Here are 10 films that contain hydrogen with their band gap, work function and surface energy. Every value comes from a PBE calculation run in VASP.

```
crystal	crystal structure	film	band gap (eV)	work function (eV)	surface energy (J/m²)
ZrCoH3(100)	Cmcm	7.1 Å	0.000	3.722	1.73
LiAgH3(11-20)	R3c	7.5 Å	0.000	4.395	0.22
TiH2(110)	fluorite	14.1 Å	0.000	3.171	1.62
TaVH(010)	Fdd2	4.5 Å	0.000	4.417	1.75
NiH(001)	rock salt	5.6 Å	0.000	4.799	1.26
LuH2(110)	fluorite	3.5 Å	0.000	2.404	1.15
PrH3O3(0001)	P6_3/m	3.7 Å	0.000	2.435	0.25
ZrHfH4(010)	C2/m	7.0 Å	0.000	2.932	1.80
LaNiSnH2(11-20)	P6_3/mmc	4.4 Å	0.000	3.939	0.99
Ni2H(11-20)	R-3m	6.4 Å	0.000	4.450	1.92
```

Sorting the crystals by work function does not bring any clear order to their surface energies.